## Results for crystals of four elements: density and net spin moment per atom

Here we collect density and net spin moment per atom of 13 crystals of four elements, each value calculated with PBE using VASP 6.6.1.

| crystal | structure | density (g/cm³) | net moment per atom (μB) |
|---|---|---|---|
| LiV2AgO4 | P2/m | 4.9 | 0.50 |
| Al4Co2NiRh | P4/mmm | 6.6 | 0.11 |
| Cs2NaMnF6 | Fm-3m | 4.4 | 0.40 |
| Mn2CoAuP2 | Pmn2_1 | 8.6 | 1.23 |
| LaCoAsO | P4/nmm | 6.9 | 0.13 |
| MnCdPb2O4 | P4/mmm | 8.1 | 0.00 |
| KTiSeO | Pmm2 | 3.1 | 0.25 |
| LiMoP2O8 | P3 | 2.6 | 0.08 |
| ZnRePb2O6 | Fm-3m | 9.6 | 0.06 |
| ScCrAu2O4 | P-3m1 | 8.7 | 0.38 |
| FeCo3Pt3Mo | Pmm2 | 14.1 | 0.86 |
| Mn3Fe2RuAs3 | Amm2 | 8.1 | 1.41 |
| Sr2VMnO6 | P4/mmm | 5.4 | 0.30 |

The net spin moment per atom spans from 0.00 μB for MnCdPb2O4 to 1.41 μB for Mn3Fe2RuAs3. The density does not follow the net spin moment per atom in any clear way here. Mean net spin moment per atom: 0.21 μB for the 8 crystals that contain oxygen, 0.80 μB for all others.